### Crystals of space group P4mm that contain copper: degree of spin polarisation near the Fermi level, maximum atomic spin moment and mean nearest-neighbour distance

Calculations with PBEsol in VASP 6.6.1 were performed for 10 crystals of space group P4mm that contain copper, and the resulting degree of spin polarisation near the Fermi level, maximum atomic spin moment and mean nearest-neighbour distance are collected in the table below.

```
crystal,degree of spin polarisation (%),max. spin moment of an atom (μB),mean nearest-neighbour distance (Å)
Mn3CuAs2,51,3.07,2.41
CrInCuRu,49,2.95,2.56
Mn3Cu3Sn2,18,2.82,2.68
Fe3Cu5,43,2.46,2.49
CoCu2Pt,41,1.64,2.51
Co2Ni3Cu3,65,1.59,2.44
AlGaCo2Cu2Ru2,42,1.05,2.48
Ti3Ta2Co4Cu,4,1.00,2.56
CoCu2Sn,15,0.75,2.52
Al5Co2NiCu2,12,0.42,2.47
```

The highest degree of spin polarisation near the Fermi level in the table is found for Co2Ni3Cu3 (65 %), the lowest for Ti3Ta2Co4Cu (4 %). Crystals with a higher degree of spin polarisation near the Fermi level mostly have a larger maximum atomic spin moment as well. Co2Ni3Cu3 and Mn3Cu3Sn2 run against this tendency. Although Co2Ni3Cu3 has the higher degree of spin polarisation near the Fermi level (65 %, compared with 18 % for Mn3Cu3Sn2), its maximum atomic spin moment of 1.59 μB is smaller than the 2.82 μB of Mn3Cu3Sn2.